# Effective electron mass and effective hole mass for a set of crystals of space group C2

Given: the effective electron mass and effective hole mass of 10 crystals of space group C2, as calculated with r2SCAN in GPAW. Before these calculations, the crystal structures were relaxed with PBEsol. The mean atomic mass needs no calculation of the crystal. The formula gives it.

| crystal | mean atomic mass (u) | electron mass (mₑ) | hole mass (mₑ) |
|---|---|---|---|
| Si3CO8 | 18.69 | 0.516 | 2.2 |
| GeC3O8 | 19.72 | 0.877 | 2.1 |
| Si3GeO8 | 23.74 | 0.584 | 2.4 |
| KInP2S7 | 40.03 | 1.291 | 1.0 |
| SiGe2S6 | 40.63 | 0.549 | 1.0 |
| Zn2Cu4SiGeS8 | 46.38 | 0.264 | 0.6 |
| Ga3In2N5 | 50.88 | 0.110 | 0.3 |
| AlAgAs2P2 | 57.77 | 0.253 | 0.5 |
| Ga3In2P5 | 59.37 | 0.113 | 0.2 |
| Ga3In2As5 | 81.34 | 0.035 | 0.1 |

Where the effective hole mass is larger, the effective electron mass tends to be larger as well. The tendency does not hold for Si3CO8 against KInP2S7. With an effective hole mass of 2.2 mₑ against 1.0 mₑ, Si3CO8 still has an effective electron mass of 0.516 mₑ, which is smaller than the 1.291 mₑ of KInP2S7. At 1.291 mₑ, the effective electron mass of KInP2S7 is the largest. At 0.035 mₑ, that of Ga3In2As5 is the smallest.